Below are the longitudinal speed of sound, Poisson's ratio, density and transverse speed of sound of 15 crystals that contain tin. All values come from PET-OMat-S calculations run in UPET.

| crystal | longitudinal speed of sound (km/s) | Poisson's ratio | density (g/cm³) | transverse speed of sound (km/s) |
|---|---|---|---|---|
| Th2Sn3Bi3 (R-3m) | 2.86 | 0.370 | 10.323 | 1.30 |
| CuSn4 (Ccce) | 3.01 | 0.349 | 7.145 | 1.45 |
| Ag2HgSnSe2S2 (C2) | 3.33 | 0.357 | 5.786 | 1.57 |
| Cu5AgSn6 (R-3) | 3.54 | 0.336 | 7.765 | 1.76 |
| SiSn (rock salt) | 3.65 | 0.336 | 5.377 | 1.81 |
| Ga2Pt9Sn (P-3m1) | 3.99 | 0.363 | 17.646 | 1.85 |
| Cu5PdSn2 (Pmm2) | 4.08 | 0.361 | 9.284 | 1.90 |
| Zr3Hf3AlSn (R3) | 4.14 | 0.302 | 9.216 | 2.20 |
| CdSnO2 (P4/mmm) | 4.68 | 0.353 | 7.217 | 2.23 |
| CoSn (P6/mmm) | 4.82 | 0.273 | 8.620 | 2.69 |
| CoSnN2 (P3m1) | 4.87 | 0.375 | 6.522 | 2.17 |
| Si10GeSn8C (P1) | 4.88 | 0.266 | 4.435 | 2.76 |
| AlFe2Sn (Heusler) | 5.63 | 0.279 | 7.936 | 3.12 |
| Zr3Sn3N8 (R-3m) | 6.67 | 0.290 | 6.377 | 3.62 |
| Si7Sn (P-4m2) | 6.94 | 0.236 | 2.968 | 4.08 |

There is a positive tendency: where the longitudinal speed of sound is higher, the transverse speed of sound is usually higher. One exception is CoSnN2 compared with CdSnO2. Its longitudinal speed of sound of 4.87 km/s exceeds the 4.68 km/s of CdSnO2, while its transverse speed of sound of 2.17 km/s is lower than the 2.23 km/s of CdSnO2.